For 11 crystals that contain yttrium, the longitudinal speed of sound, maximum zone-centre phonon frequency without LO shift and Poisson's ratio were computed with PBEsol in the unnamed code, and the results appear in the table. The calculations left open whether all of these crystals could be made. A few existed only as predictions on paper.

\begin{tabular}{lrrrr}
\hline
crystal & structure & longitudinal speed of sound (km/s) & max. phonon at Γ, no LO shift (cm⁻¹) & Poisson's ratio \\
\hline
Y3NbO7 & Pnma & 6.624 & 886.22 & 0.26 \\
YAlO3 & R32 & 7.707 & 694.66 & 0.31 \\
YSc5N6 & C2/m & 9.304 & 645.39 & 0.20 \\
YAlInN3 & P3m1 & 7.013 & 627.61 & 0.29 \\
YSc3InN5 & R3m & 8.064 & 616.84 & 0.23 \\
YSc2In2N5 & R3m & 7.171 & 600.33 & 0.26 \\
Lu5Y2GaN8 & P4/mmm & 6.027 & 565.29 & 0.20 \\
YHfN2 & R-3m & 6.766 & 560.72 & 0.21 \\
KYF4 & R-3m & 5.061 & 448.14 & 0.27 \\
Y3MgN & Pm-3m & 5.668 & 347.74 & 0.23 \\
YZn & CsCl type & 4.394 & 148.11 & 0.28 \\
\hline
\end{tabular}

Where the longitudinal speed of sound was higher, the maximum zone-centre phonon frequency without LO shift was usually higher too. The tendency did not hold for YSc3InN5 and Y3NbO7. Although YSc3InN5 had the higher longitudinal speed of sound, 8.064 km/s against 6.624 km/s, its maximum zone-centre phonon frequency without LO shift was lower (616.84 cm⁻¹ against 886.22 cm⁻¹).

No crystal in the table exceeded the longitudinal speed of sound of YSc5N6, which came to 9.304 km/s, and none fell below the 4.394 km/s of YZn. The 3 crystals that contain scandium had a mean longitudinal speed of sound of 8.180 km/s, the rest one of 6.157 km/s.